Point defects in crystals that contain aluminium: density of states near the Fermi level and defect formation energy

The density of states near the Fermi level and defect formation energy given here for 11 point defects in crystals that contain aluminium are calculated values (PBEsol, CP2K 2026.2).

```
crystal	crystal structure	defect	DOS within 0.4 eV of the Fermi level (states/eV per atom)	defect formation energy (eV)
AlRu	CsCl type	Ru vacancy, cell of 31 atoms	0.715	0.5
Al2RhRu	P4/mmm	Rh-on-Ru antisite, cell of 32 atoms	0.359	-0.9
Zr4AlInN2	P-6m2	Al-on-In antisite, −2% biaxial strain in the (0001) plane, cell of 32 atoms	0.369	0.0
Al10WMo	P312	Al vacancy (site 5 of 5), cell of 35 atoms	0.281	1.8
AlPt3	P4/mbm	Pt vacancy (site 2 of 3), cell of 31 atoms	0.559	2.1
TiAl2Mo3C2	P3m1	Ti vacancy, cell of 31 atoms	0.496	4.6
TaNbAl6	C2/m	Ta-on-Al antisite (next to 8 Al, 2 Nb and 2 Ta), cell of 24 atoms	0.290	1.3
Al4CuRu	P4/mmm	Cu-on-Ru antisite, cell of 24 atoms	0.362	1.4
CaAl2	cubic Laves	Al vacancy, cell of 23 atoms	0.497	1.5
NbAlCo2	Heusler	Al-on-Nb antisite, cell of 32 atoms	0.440	-0.2
AlB2As2P	P3m1	B-on-P antisite (site 1 of 2), cell of 48 atoms	0.092	2.1
```

In this set of crystals, the density of states near the Fermi level does not follow the defect formation energy in any clear way. Among the listed crystals, the density of states near the Fermi level is highest for the Ru vacancy in AlRu (0.715 states/eV per atom) and lowest for the B-on-P antisite in AlB2As2P (0.092 states/eV per atom). All defects are neutral, and their energies refer to atoms exchanged with the pure elements.